Using GFN1-xTB in tblite, the change in volume per atom and distance to the site's neighbours were calculated for 7 lead-doped crystals, and these values make up the table below.

| crystal | crystal structure | defect | change in volume (%) | mean distance to neighbours (Å) |
|---|---|---|---|---|
| Nb | bcc | Pb-doped, cell of 32 atoms | 0.517 | 3.025 |
| Sn | diamond | Pb-doped, cell of 32 atoms | 0.529 | 2.866 |
| In2AsP | R3m | Pb-doped, cell of 28 atoms | 1.297 | 2.715 |
| HfTi4N5 | R-3m | Pb-doped, cell of 40 atoms | 1.402 | 2.387 |
| GaInP2 | Pmn2_1 | Pb-doped, −2.25% biaxial strain in the (001) plane, cell of 32 atoms | 1.855 | 2.633 |
| Rh | fcc | Pb-doped, cell of 27 atoms | 2.095 | 2.764 |
| Ti6CN5 | Cmmm | Pb-doped, cell of 24 atoms | 3.490 | 2.383 |

- There is a tendency in the table for a larger distance to the site's neighbours to go together with a smaller change in volume per atom, even if not every crystal fits it.
- Not all crystals fit this pattern, as the case of Pb-doped Rh and Pb-doped HfTi4N5 shows: the distance to the site's neighbours of Pb-doped Rh is larger (2.764 Å against 2.387 Å), while its change in volume per atom is larger (2.095 % against 1.402 %).
- The distance to the site's neighbours ranges from 2.383 Å for Pb-doped Ti6CN5, which has the smallest distance to the site's neighbours, up to 3.025 Å for Pb-doped Nb, which has the largest distance to the site's neighbours.
- A useful comparison is between Pb-doped HfTi4N5 and Pb-doped Ti6CN5: their distance to the site's neighbours is very similar at 2.387 Å and 2.383 Å, while their change in volume per atom is clearly different at 1.402 % and 3.490 %.